**Density, lattice parameter a and formation energy of crystals of space group Imm2 that contain antimony**

The values in this table were calculated, not taken from elsewhere: density, lattice parameter a and formation energy for 6 crystals of space group Imm2 that contain antimony, from SevenNet-l3i5+D3(BJ) runs in SevenNet 0.13.0. The mean atomic mass did not need a calculation and simply followed from the chemical formula.

| crystal | density (g/cm³) | a (Å) | mean atomic mass (u) | formation energy (eV/atom) |
|---|---|---|---|---|
| B5SbAs2P2 | 4.81 | 3.3586 | 38.8 | −0.08 |
| Sb2CO5 | 5.54 | 3.3964 | 41.9 | −1.20 |
| Al5SbAs2P2 | 3.40 | 4.0026 | 46.8 | −0.40 |
| Ga5SbAs2P2 | 4.99 | 3.9982 | 68.2 | −0.28 |
| Al2GaSb3 | 4.70 | 4.3305 | 81.5 | −0.09 |
| AlIn2SbAs2 | 5.09 | 4.2885 | 88.0 | −0.17 |

Crystals with a larger lattice parameter a mostly had a higher mean atomic mass as well. This did not hold for Al5SbAs2P2 compared with Ga5SbAs2P2. With a larger lattice parameter a of 4.0026 Å against 3.9982 Å, Al5SbAs2P2 still had a lower mean atomic mass, 46.8 u against 68.2 u. Taking only the 3 crystals that contain aluminium, I got a mean lattice parameter a of 4.2072 Å. The others gave a mean of 3.5844 Å.